# Crystals that contain caesium, band gap and mean nearest-neighbour distance from calculation

Listed are 14 crystals that contain caesium with their band gap and mean nearest-neighbour distance, as calculated with PBE in SIESTA. Unlike the other quantities, the mean atomic mass is taken from the formula rather than calculated.

| crystal | band gap (eV) | mean atomic mass (u) | mean nearest-neighbour distance (Å) |
|---|---|---|---|
| Cs2SnI6 (Fm-3m) | 0.000 | 127.3 | 3.1969 |
| Cs2HfTiBr6 (P-3m1) | 0.000 | 97.2 | 2.9290 |
| Cs2InAuBr6 (Fm-3m) | 0.000 | 105.7 | 2.9980 |
| CsKINO8 (I-4m2) | 0.000 | 36.7 | 1.8506 |
| Cs4CuRhC4 (P-3m1) | 1.004 | 74.6 | 2.2496 |
| CsPbBr3 (Amm2) | 1.922 | 116.0 | 3.1713 |
| CsNaH2O2 (Pm) | 2.385 | 31.7 | 1.5312 |
| Cs2InTlI4 (P2/m) | 2.599 | 136.6 | 3.6627 |
| CsH (CsCl type) | 2.633 | 67.0 | 3.3230 |
| CsTlI2 (P-3m1) | 2.974 | 147.8 | 3.6761 |
| CsRbNa4B2O6 (Pmm2) | 3.085 | 30.6 | 1.8992 |
| CsPb2Cl5 (I4/mcm) | 3.744 | 90.6 | 2.9694 |
| CsCl (rock salt) | 4.941 | 84.2 | 3.5140 |
| Cs3RbCl4 (P4/mmm) | 5.246 | 78.2 | 3.5108 |

CsTlI2 has the largest mean nearest-neighbour distance in the table, at 3.6761 Å, and CsNaH2O2 the smallest, at 1.5312 Å. The mean nearest-neighbour distance broadly follows the mean atomic mass: crystals whose mean atomic mass is higher mostly have a larger mean nearest-neighbour distance. Cs2HfTiBr6 departs from this: its mean atomic mass is higher than that of CsH (97.2 u against 67.0 u), yet its mean nearest-neighbour distance is smaller (2.9290 Å against 3.3230 Å). The tendency likewise fails for Cs2InAuBr6 and Cs3RbCl4, since Cs2InAuBr6 combines the higher mean atomic mass, 105.7 u against 78.2 u, with a smaller mean nearest-neighbour distance, 2.9980 Å against 3.5108 Å.